# Table of maximum zone-centre phonon frequency without LO shift, formation energy and mean nearest-neighbour distance for crystals that contain germanium

We calculated the maximum zone-centre phonon frequency without LO shift, formation energy and mean nearest-neighbour distance of 12 crystals that contain germanium with MACE-MPA-0 in MACE, and the table summarizes the results. Unlike the other columns, the mean atomic mass follows from the chemical formula and needs no calculation.

| crystal | max. phonon at Γ, no LO shift (cm⁻¹) | formation energy (eV/atom) | mean atomic mass (u) | mean nearest-neighbour distance (Å) |
|---|---|---|---|---|
| GeSiO3 (Amm2) | 869.9 | -2.026 | 29.7 | 1.771 |
| ZrSi2Ge3N8 (Pm) | 814.2 | -0.581 | 34.1 | 1.803 |
| Zr2GeO6 (Immm) | 607.4 | -2.695 | 39.0 | 2.108 |
| Si3Ge (R3m) | 398.9 | 0.009 | 39.2 | 2.380 |
| Cs2CdFeGe6N6 (Fm-3m) | 960.3 | 0.650 | 59.6 | 2.113 |
| WGeC2 (P3m1) | 675.9 | 0.412 | 70.1 | 1.980 |
| TiVWGe6 (P2) | 292.4 | -0.189 | 79.8 | 2.628 |
| CuGe4Te2Se3 (I4mm) | 200.4 | -0.106 | 84.6 | 2.650 |
| In2GeTe2S2 (I-4m2) | 205.3 | -0.190 | 88.8 | 2.676 |
| TaSiGe (I4mm) | 258.4 | -0.279 | 93.9 | 2.732 |
| WSiGe (Fmm2) | 333.6 | -0.134 | 94.9 | 2.621 |
| Ir7SiGe (P3m1) | 456.7 | 0.036 | 160.7 | 2.452 |

The mean nearest-neighbour distance and the maximum zone-centre phonon frequency without LO shift tend to move in opposite directions here: a larger mean nearest-neighbour distance usually comes with a lower maximum zone-centre phonon frequency without LO shift. Compare Cs2CdFeGe6N6 with ZrSi2Ge3N8. Although Cs2CdFeGe6N6 has the larger mean nearest-neighbour distance (2.113 Å versus 1.803 Å), its maximum zone-centre phonon frequency without LO shift of 960.3 cm⁻¹ is higher than the 814.2 cm⁻¹ of ZrSi2Ge3N8.